**Computed Fermi velocity and volume per atom of selected crystals of two elements**

The table below lists the Fermi velocity and volume per atom of 14 crystals of two elements, all calculated with r2SCAN in the unnamed plane-wave code.

| crystal | structure | mean Fermi velocity (×10⁵ m/s) | volume per atom (Å³) |
|---|---|---|---|
| SnSe | P4_2/mmc | 5.49 | 30.2 |
| LaAu | Cmcm | 4.71 | 27.7 |
| PtTe2 | CdI2 type | 5.05 | 26.1 |
| CdAs | NiAs type | 7.68 | 22.7 |
| PtGe | NiAs type | 8.36 | 17.1 |
| Ta3Rh | Cu3Au type | 3.89 | 17.1 |
| AgMo3 | Cmmm | 6.01 | 16.0 |
| TiAl3 | Pmm2 | 4.74 | 16.0 |
| RuW | WC type | 5.31 | 14.7 |
| AlRh | R-3m | 5.66 | 13.9 |
| VIr3 | Cu3Au type | 5.18 | 13.8 |
| IrRu2 | Immm | 6.06 | 13.7 |
| FeNi3 | Cu3Au type | 3.88 | 10.8 |
| TiB | Cmcm | 4.19 | 10.6 |

Looking at the volume per atom, the two ends of the range are SnSe at 30.2 Å³ and TiB at 10.6 Å³. I could not find a clear connection between the volume per atom and the Fermi velocity in these results.